Crystals of two elements compared by formation energy and volume per atom

We calculated the formation energy and volume per atom of 16 crystals of two elements with PET-OMAD-S. The calculations used UPET. The table gives the results.

\begin{tabular}{lrr}
\hline
crystal & formation energy (eV/atom) & volume per atom (Å³) \\
\hline
SrPb3 (R-3m) & -0.382 & 30.606 \\
BiSb (CsCl type) & 0.131 & 27.996 \\
Na2Se (antifluorite) & -1.040 & 26.002 \\
PtSn4 (Ccce) & -0.332 & 23.408 \\
AgSe3 (P4/mmm) & 0.119 & 21.816 \\
IrSn (NiAs type) & -0.220 & 19.154 \\
Si3Sn (I-42d) & 0.252 & 18.048 \\
NaC (I4\_1/acd) & 0.294 & 17.671 \\
Ti3Ta2 (P3m1) & 0.097 & 17.301 \\
InCu (R-3m) & 0.151 & 17.281 \\
AgAu6 (C2/m) & -0.019 & 16.891 \\
TiSe (Pnma) & -1.219 & 16.830 \\
Ta3Ru (Fm-3m) & -0.195 & 16.370 \\
Au5Pt3 (R-3m) & 0.040 & 16.119 \\
Pt2Mo (Immm) & -0.398 & 14.859 \\
RbC8 (Fddd) & -0.071 & 13.196 \\
\hline
\end{tabular}

We find no clear link between formation energy and volume per atom in these crystals. NaC has the highest formation energy, 0.294 eV/atom. TiSe has the lowest formation energy, -1.219 eV/atom. The 3 crystals that contain selenium have a mean formation energy of -0.713 eV/atom. The others have a mean of -0.050 eV/atom.